This table gives calculated values of the minimum direct gaps for 15 crystals that contain caesium. The calculations used HSE06@PBE and were carried out in GPAW 26.7.0. Prior to these calculations, the structures were relaxed with PBEsol. Unlike the other quantities, the mean atomic mass is determined by the formula alone and was not calculated.

```
crystal	structure	minimum direct gap (eV)	mean atomic mass (u)
Cs2SnF6	Fm-3m	8.062	55
Cs2PNO6	Pm	5.100	41
CsNaTa2O6	Amm2	4.352	61
CsNaH2O2	Pm	4.318	32
Cs3TaNb2O9	P4mm	4.277	61
CsH	CsCl type	3.640	67
Cs2PtCl6	Fm-3m	3.410	75
Cs6ZnSnS6	Cm	3.068	84
CsS3Cl	R3m	3.007	53
Cs2Te	P6_3/mmc	2.649	131
CsAu3S2	P-3m1	2.644	131
Cs2Pb2BrCl5	Cmmm	2.558	94
CsKCdSe2	P-4m2	2.110	88
CsMgAgSe2	P-4m2	1.430	85
Cs2Zr2Au2PN3	Fmm2	1.238	92
```

Among the crystals in the table, Cs2SnF6 has the largest minimum direct gap, at 8.062 eV, and Cs2Zr2Au2PN3 has the smallest minimum direct gap, at 1.238 eV. Crystals with a larger minimum direct gap generally have a lower mean atomic mass, although the relation is not strict. One deviation concerns Cs2Te and CsMgAgSe2. The minimum direct gap is larger for Cs2Te, at 2.649 eV against 1.430 eV, but the mean atomic mass of Cs2Te, 131 u, is higher than that of CsMgAgSe2, 85 u. In the comparison of Cs2SnF6 with CsNaH2O2, the expected relation is again not observed: Cs2SnF6 shows the larger minimum direct gap (8.062 eV versus 4.318 eV), and yet its mean atomic mass of 55 u is higher than the value of 32 u for CsNaH2O2.

It should be recognized that such calculations cannot determine whether every crystal listed can actually be prepared. Several are known only from theory.